Data set of volume per atom and density of states near the Fermi level for crystals that contain silicon

Here you will find calculated values of the volume per atom and density of states near the Fermi level for 11 crystals that contain silicon. The calculations were done with rSCAN in VASP.

| crystal | volume per atom (Å³) | DOS within 0.2 eV of the Fermi level (states/eV per atom) |
|---|---|---|
| SiGe (NiAs type) | 17.9 | 0.342 |
| SiPb (I-4m2) | 24.2 | 0.439 |
| LiHg2Si2 (P4/mbm) | 19.7 | 0.366 |
| HfTi3Si3Ge (Pm) | 15.6 | 0.274 |
| Pt4SiGe3 (Pm) | 16.1 | 0.233 |
| Pt2Si (P6_3/mmc) | 15.0 | 0.366 |
| VRuSi (half-Heusler) | 15.3 | 1.505 |
| YNi2Si2 (I4/mmm) | 14.7 | 0.582 |
| RuSi2 (fluorite) | 14.9 | 0.695 |
| Ni3Pd3Si2Ge (P-6) | 12.8 | 0.240 |
| Si2GeSnC2 (Cm) | 15.2 | 0.055 |

Knowing the density of states near the Fermi level of a crystal in this set does not tell you much about its volume per atom. SiPb has the largest volume per atom in this set, 24.2 Å³, while Ni3Pd3Si2Ge has the smallest, 12.8 Å³.